A table of molybdenum-doped crystals with their distance to the site's neighbours and substitution energy

We calculated the distance to the site's neighbours and substitution energy of 16 molybdenum-doped crystals with PBEsol in VASP, and the table collects the results.

```
crystal	crystal structure	defect	mean distance to neighbours (Å)	substitution energy (eV)
TiNbH4	R-3m	Mo-doped, cell of 24 atoms	1.90	1.6
Ti2CrN3	P-3m1	Mo-doped, cell of 24 atoms	2.14	3.0
HfTiCN	I-4m2	Mo-doped, cell of 32 atoms	2.24	2.2
Nb2AsP	Cm	Mo-doped, cell of 24 atoms	2.53	0.9
In2O3	Ia-3	Mo-doped, cell of 40 atoms	2.06	0.7
ZrTa4C5	R-3m	Mo-doped, cell of 40 atoms	2.25	2.3
ZrTi3N4	Pm-3m	Mo-doped, cell of 32 atoms	2.13	2.5
VWN2	Pmm2	Mo-doped, cell of 32 atoms	2.15	-0.4
ZrTiN2	R-3m	Mo-doped, cell of 28 atoms	2.20	2.8
TaC	rock salt	Mo-doped, cell of 32 atoms	2.22	1.4
TiCo3	Cu3Au type	Mo-doped, cell of 32 atoms	2.48	0.4
HfZn2	cubic Laves	Mo-doped, cell of 24 atoms	2.97	0.4
SnO2	P4_2/mnm	Mo-doped, cell of 24 atoms	2.01	0.1
GaIn3O6	R3	Mo-doped, cell of 40 atoms	2.08	0.9
VCu3S4	I-42m	Mo-doped, cell of 32 atoms	2.24	1.2
MgCr5Se8	F-43m	Mo-doped, cell of 28 atoms	2.46	1.6
```

Among these crystals, Mo-doped VWN2 has the lowest substitution energy, −0.4 eV, while that of Mo-doped Ti2CrN3 is highest, 3.0 eV. No clear link between distance to the site's neighbours and substitution energy can be seen in these values. The distance to the site's neighbours is 2.14 Å for Mo-doped Ti2CrN3 and 2.15 Å for Mo-doped VWN2, nearly the same. The substitution energy, however, is 3.0 eV for Mo-doped Ti2CrN3 and −0.4 eV for Mo-doped VWN2. The 3 crystals that contain zirconium have a mean substitution energy of 2.5 eV, the others one of 1.1 eV. The defects considered are neutral. Atoms removed or added are exchanged with the pure elements.